# Calculated maximum gap near the Fermi level and maximum atomic spin moment of copper-doped crystals that contain sulfur

For 8 copper-doped crystals that contain sulfur, the maximum gap near the Fermi level and maximum atomic spin moment were calculated with PBEsol, using GPAW. The table collects the results.

\begin{tabular}{lrrrr}
\hline
crystal & crystal structure & defect & max. gap near the Fermi level (eV) & max. spin moment of an atom (μB) \\
\hline
Zr2HfSnS2O6 & Fmm2 & Cu-doped, cell of 24 atoms & 0.823 & 0.528 \\
SiS2 & I-42d & Cu-doped, cell of 24 atoms & 2.320 & 0.138 \\
Mg3Se2S & Imm2 & Cu-doped, cell of 30 atoms & 2.019 & 0.328 \\
MnS & R-3m & Cu-doped, cell of 28 atoms & 0.203 & 3.916 \\
MgCdSeS & P3m1 & Cu-doped, cell of 36 atoms & 1.199 & 0.310 \\
Mg3CdS4 & R3m & Cu-doped, −1.5\% biaxial strain in the (111) plane, cell of 32 atoms & 2.219 & 0.374 \\
CaMgS2 & R-3m & Cu-doped, cell of 28 atoms & 2.174 & 0.394 \\
Zn3SO6 & R3 & Cu-doped, cell of 40 atoms & 0.907 & 0.555 \\
\hline
\end{tabular}

The largest maximum gap near the Fermi level belongs to Cu-doped SiS2 (2.320 eV), the smallest maximum gap near the Fermi level to Cu-doped MnS (0.203 eV). There is a tendency for the maximum gap near the Fermi level to be smaller in crystals whose maximum atomic spin moment is larger. Compare Cu-doped Mg3CdS4 with Cu-doped MgCdSeS: a larger maximum atomic spin moment for Cu-doped Mg3CdS4 (0.374 μB against 0.310 μB) comes with a larger maximum gap near the Fermi level (2.219 eV against 1.199 eV). The 4 crystals that contain magnesium have a mean maximum gap near the Fermi level of 1.903 eV, the others one of 1.063 eV.